Crystals of space group R3: calculated mean nearest-neighbour distance, band gap and formation energy

Using VASP at the r2SCAN level, I obtained the mean nearest-neighbour distance, band gap and formation energy for 8 crystals of space group R3, as tabulated below. Unlike the other columns, the mean atomic mass requires no calculation and is derived from the formula alone.

\begin{tabular}{lrrrr}
\hline
crystal & mean nearest-neighbour distance (Å) & mean atomic mass (u) & band gap (eV) & formation energy (eV/atom) \\
\hline
Ru4SiGe3 & 2.4251 & 81.28 & 0.2 & -0.36 \\
NbV3W2C3 & 2.0598 & 72.16 & 0.0 & -0.44 \\
Zn3Se2S & 2.3825 & 64.36 & 2.1 & -0.88 \\
Ni6IrRuSi6Ge2 & 2.3840 & 59.95 & 0.0 & -0.39 \\
ScIn5N6 & 2.1401 & 58.59 & 0.9 & -0.42 \\
Ga3PN2 & 2.0291 & 44.69 & 0.5 & -0.39 \\
NaFeSb2O6 & 1.9990 & 41.83 & 1.4 & -1.60 \\
MgTi2ZnO6 & 1.9070 & 28.14 & 3.7 & -2.99 \\
\hline
\end{tabular}

The mean nearest-neighbour distance ranges from 1.9070 Å for MgTi2ZnO6 to 2.4251 Å for Ru4SiGe3. A larger mean nearest-neighbour distance mostly goes along with a higher mean atomic mass in this set. An exception is found for Ni6IrRuSi6Ge2 and NbV3W2C3: the mean nearest-neighbour distance of Ni6IrRuSi6Ge2 is larger (2.3840 Å against 2.0598 Å), yet its mean atomic mass is lower (59.95 u against 72.16 u).